Table of distance to the site's neighbours and change in volume per atom for 13 point defects in crystals that contain oxygen. The calculations were done in SevenNet 0.13.0 with SevenNet-l3i5.

```
crystal       crystal structure                      defect  mean distance to neighbours (Å)  change in volume (%)
ZnCdO2                     P3m1                    16.7% Sn                            2.337                 0.916
Mg4ZnO5                    R-3m                     6.67% F                            2.295                 1.929
Sr2MgReO6                 Fm-3m   S-doped, cell of 40 atoms                            2.262                 3.293
RbSn2P3O12                  R-3  Pb-doped, cell of 36 atoms                            2.178                 1.444
BaZrO3         cubic perovskite                     8.33% N                            2.160                 0.946
ZrTiO4                     C2/m   F-doped, cell of 36 atoms                            2.150                 0.725
MgZn5O6                      Cm  Cu-doped, cell of 24 atoms                            2.019                -0.262
Ba2Hg3Pd7O14               C2/m  Pt-doped, cell of 26 atoms                            2.004                 0.379
SiO2                      I-4m2                      10% Ag                            1.991                 1.708
NbFeO4                     Cmmm   N-doped, cell of 36 atoms                            1.984                -0.234
SrTiO3                   I4/mcm   V-doped, cell of 40 atoms                            1.963                -0.305
CuO                    P4_2/mmc                     12.5% N                            1.919                -0.581
Mg3Zn5O8                   P3m1  Al-doped, cell of 48 atoms                            1.817                -0.486
```

The change in volume per atom of S-doped Sr2MgReO6 is largest in the table at 3.293 %, while that of CuO with 12.5% N is smallest at -0.581 %. In most cases the crystal with the larger distance to the site's neighbours also has the larger change in volume per atom. ZnCdO2 with 16.7% Sn and SiO2 with 10% Ag don't fit this. The distance to the site's neighbours of ZnCdO2 with 16.7% Sn is larger (2.337 Å vs. 1.991 Å), but its change in volume per atom of 0.916 % is smaller than the 1.708 % of SiO2 with 10% Ag. With distance to the site's neighbours values of 1.991 Å and 1.984 Å, SiO2 with 10% Ag and N-doped NbFeO4 are almost level, yet their changes in volume per atom differ clearly (1.708 % against -0.234 %).